All of the numbers in the following table come from calculations with PBE, run in SIESTA. They give the net spin moment per atom and density of states near the Fermi level of 8 crystals that contain nickel.

| crystal | structure | net moment per atom (μB) | DOS within 0.2 eV of the Fermi level (states/eV per atom) |
|---|---|---|---|
| MnGaNi2 | Heusler | 1.0 | 0.7 |
| Fe2Ni3 | I4/mmm | 1.4 | 0.7 |
| La2NiS4 | I4/mmm | 0.1 | 0.7 |
| MnNiPdPt | Pmmm | 1.2 | 0.9 |
| Fe2CoNi | P3m1 | 1.9 | 1.0 |
| MnFeCo3Ni3 | P-4m2 | 1.5 | 1.0 |
| CoNi2Pt | Pmm2 | 0.9 | 1.4 |
| Ni3Ag | Cmmm | 0.4 | 1.5 |

Knowing the net spin moment per atom of a crystal in this table does not tell us much about its density of states near the Fermi level, since the two show no clear relation here.